# Calculated distance to the site's neighbours and change in volume per atom of point defects in crystals that contain niobium

Below are the distance to the site's neighbours and change in volume per atom of 10 point defects in crystals that contain niobium. All values come from calculations with PET-OMat-S in UPET.

```
crystal	crystal structure	defect	mean distance to neighbours (Å)	change in volume (%)
Nb3RuN4	P3m1	16.7% Sn, −0.75% biaxial strain in the (0001) plane	2.93	7.883
Nb2O5	C2/c	Cl-doped, cell of 28 atoms	2.49	5.022
NbP	WC type	5.56% Cr, +1.5% biaxial strain in the (0001) plane	2.49	-0.603
NbVN2	P-6m2	25% Ta	2.20	-0.152
Nb4InC3	P6_3/mmc	25% Zn	3.04	-1.086
TiNbRu2	Heusler	12.5% Mo	2.81	0.140
TaNbSi3C5	P3m1	6.67% N	1.95	-0.771
TaNb2N3	P-6m2	8.33% C	2.24	0.417
Nb3B4	Immm	16.7% Cr, −2% biaxial strain in the (001) plane	2.41	-1.542
Ti3NbCN3	R3m	16.7% O	2.23	0.649
```

Of the crystals in the table, Nb3RuN4 with 16.7% Sn has the largest change in volume per atom (7.883 %) and Nb3B4 with 16.7% Cr has the smallest change in volume per atom (-1.542 %). Comparing the change in volume per atom with the distance to the site's neighbours, no clear pattern appears in these data.